# Formation energy and density of states near the Fermi level for a set of crystals that contain selenium

Below are calculated values of the formation energy and density of states near the Fermi level for 11 crystals that contain selenium. The method is PBE+D3(BJ), and the program is GPAW 26.7.0. The mean atomic mass follows directly from the formula. No calculation is needed for it.

\begin{tabular}{lrrrr}
\hline
crystal & structure & formation energy (eV/atom) & mean atomic mass (u) & DOS within 0.2 eV of the Fermi level (states/eV per atom) \\
\hline
Hf2TaSeS5 & P3m1 & -1.444 & 86.36 & 0.28 \\
ZrSnTe2Se2 & Pm & -0.636 & 103.85 & 0.29 \\
TaWTe3Se & P3m1 & -0.281 & 137.76 & 0.66 \\
HfTiSe4 & P-3m1 & -1.209 & 90.37 & 0.20 \\
TaSn2Se2S4 & P3m1 & -0.626 & 78.28 & 0.26 \\
TaMo2SeS5 & Cm & -1.021 & 68.01 & 0.32 \\
Sn2Pb2Se3S3 & C2/m & -0.397 & 98.49 & 0.45 \\
LuTaSe2S2 & Pm & -1.278 & 96.33 & 0.13 \\
ReTeSe & P6\_3mc & 0.060 & 130.93 & 0.80 \\
TiMoSe2O2 & P-6m2 & -1.179 & 55.63 & 0.62 \\
HfReSe4 & P2/m & -0.662 & 113.43 & 0.51 \\
\hline
\end{tabular}

In most cases, a higher density of states near the Fermi level goes with a higher formation energy. Compare TiMoSe2O2 with TaSn2Se2S4. The density of states near the Fermi level is higher for TiMoSe2O2 (0.62 states/eV per atom) than for TaSn2Se2S4 (0.26 states/eV per atom). Still, the formation energy of TiMoSe2O2 is lower, at -1.179 eV/atom against -0.626 eV/atom. Of all crystals in the table, ReTeSe has the highest density of states near the Fermi level, at 0.80 states/eV per atom. The lowest density of states near the Fermi level belongs to LuTaSe2S2, at 0.13 states/eV per atom.